I calculated the effective electron mass, formation energy and minimum direct gap of 13 crystals that contain sulfur with rSCAN in GPAW 26.7.0. The results are in the table.

| crystal | structure | electron mass (mₑ) | formation energy (eV/atom) | minimum direct gap (eV) |
|---|---|---|---|---|
| Cu3SbS4 | I-43m | 0.2 | 0.231 | 0.8 |
| Ga2CS | P3m1 | 0.4 | -0.151 | 1.6 |
| Ag2GeS3 | Cmc2_1 | 0.2 | -0.311 | 1.1 |
| GaAuS2 | I-42d | 0.1 | -0.468 | 0.3 |
| ZnHgS2 | P3m1 | 0.1 | -0.595 | 0.9 |
| Al2CS | P3m1 | 0.4 | -0.631 | 2.8 |
| Li3SbS4 | I-43m | 1.2 | -0.864 | 2.3 |
| Li2GeS3 | Cmc2_1 | 0.7 | -1.045 | 3.0 |
| SrAl2B2S7 | R32 | 1.0 | -1.070 | 2.8 |
| ZnBeS2 | P3m1 | 0.5 | -1.078 | 3.8 |
| LiGaS2 | I-42d | 0.4 | -1.207 | 3.5 |
| MgZn2S3 | P3m1 | 0.2 | -1.214 | 2.9 |
| NaLiS | half-Heusler | 0.3 | -1.322 | 3.7 |

The minimum direct gap ranges from 0.3 eV for GaAuS2 to 3.8 eV for ZnBeS2. The minimum direct gap and the formation energy mostly run opposite: where the minimum direct gap is larger, the formation energy tends to be lower. Ga2CS and GaAuS2 go against this. The minimum direct gap of Ga2CS is larger (1.6 eV against 0.3 eV), but its formation energy is higher (-0.151 eV/atom against -0.468 eV/atom). The same kind of exception occurs for ZnBeS2 and MgZn2S3. Although ZnBeS2 has the larger minimum direct gap of the two (3.8 eV against 2.9 eV), its formation energy is higher: -1.078 eV/atom against -1.214 eV/atom. Split the table by whether the crystals contain lithium: the 4 that do average 3.1 eV in minimum direct gap, the others 1.9 eV.